Table of mean nearest-neighbour distance, ionisation energy and electron affinity: films that contain indium

I used SIESTA 5.4.2 with AM05 to calculate the mean nearest-neighbour distance, ionisation energy and electron affinity of the 7 films that contain indium in this table.

| crystal | crystal structure | film | mean nearest-neighbour distance (Å) | ionisation energy (eV) | electron affinity (eV) |
|---|---|---|---|---|---|
| Ga3InO6(100) | – | 12 Å, In at the surface | 1.898 | 6.8 | 4.80 |
| In2O3(0001) | P3_121 | 7.4 Å | 2.088 | 6.6 | 5.87 |
| InN(110) | zinc blende | 12.5 Å | 2.147 | 5.1 | 4.71 |
| GaIn4As4P(100) | I-4m2 | 6.3 Å | 2.579 | 4.8 | 4.41 |
| GaIn2Sb3(11-20) | P3m1 | 4.5 Å | 2.723 | 4.7 | 3.54 |
| KInTe2(101) | I4/mcm | 8.5 Å | 2.955 | 4.6 | 3.22 |
| YInP2(110) | – | 8 Å, Y at the surface | 2.617 | 4.3 | 3.75 |

On the whole, the electron affinity is smaller where the mean nearest-neighbour distance is larger. In2O3(0001) and Ga3InO6(100) go against this. In2O3(0001) has the larger mean nearest-neighbour distance of the two, 2.088 Å compared with 1.898 Å, but its electron affinity, 5.87 eV, is larger than the 4.80 eV of Ga3InO6(100). Of all entries, KInTe2(101) comes out with the largest mean nearest-neighbour distance (2.955 Å). The smallest mean nearest-neighbour distance is that of Ga3InO6(100), at 1.898 Å.